Table of formation energy, bulk modulus and density for crystals of three elements

For 7 crystals of three elements, the formation energy, bulk modulus and density were calculated with PBEsol, using the unnamed plane-wave code, and are collected in the table.

| crystal | formation energy (eV/atom) | bulk modulus (GPa) | density (g/cm³) |
|---|---|---|---|
| Si5Ge6Sn (Pm) | 0.044 | 74.65 | 4.31 |
| SiGe8Sn (Cm) | 0.026 | 64.33 | 5.13 |
| Sc5NiAg4 (P4/mmm) | -0.331 | 95.65 | 6.41 |
| CoRu3Si8 (Pm-3m) | -0.380 | 185.51 | 5.71 |
| Ru3OsP8 (C2/m) | -0.681 | 212.63 | 7.15 |
| ScBiO4 (I-4) | -1.648 | 8.54 | 3.30 |
| Sr4TeS3 (Pm-3m) | -2.010 | 46.65 | 4.08 |

Ru3OsP8 shows the highest bulk modulus of the table and ScBiO4 the lowest. Crystals with a higher density mostly have a higher bulk modulus as well. An exception is seen for SiGe8Sn and Si5Ge6Sn: SiGe8Sn has the higher density of the two (5.13 g/cm³ against 4.31 g/cm³), yet its bulk modulus is lower (64.33 GPa against 74.65 GPa).